**Table of maximum atomic spin moment and band gap for crystals that contain oxygen**

Here are 8 crystals that contain oxygen with their maximum atomic spin moment and band gap. The values come from AM05+U calculations run in VASP. The crystal structures were relaxed with PBE beforehand. No calculation is behind the mean atomic mass. It is read off the formula.

```
crystal             max. spin moment of an atom (μB)  mean atomic mass (u)  band gap (eV)
NiO (R-3m)                                       1.7                 37.35           2.89
CoNi2TeO6 (R3)                                   2.7                 39.99           1.26
MnIn2O4 (spinel)                                 4.6                 49.80           1.07
FeCuC2O6 (R-3)                                   4.2                 23.94           0.29
Co2SiO4 (spinel)                                 2.7                 29.99           0.00
ZnFeC2O6 (R-3)                                   3.8                 24.12           0.00
CoNi2WO6 (R3)                                    2.7                 45.62           0.00
La2TiBiO6 (P4/mmm)                               0.2                 63.07           0.00
```

The 3 crystals that contain nickel have a mean band gap of 1.38 eV, the others one of 0.27 eV. Maximum atomic spin moment and band gap don't follow each other in any obvious way here.

Whether all of these crystals can be made is not something these calculations show. A few exist only on paper.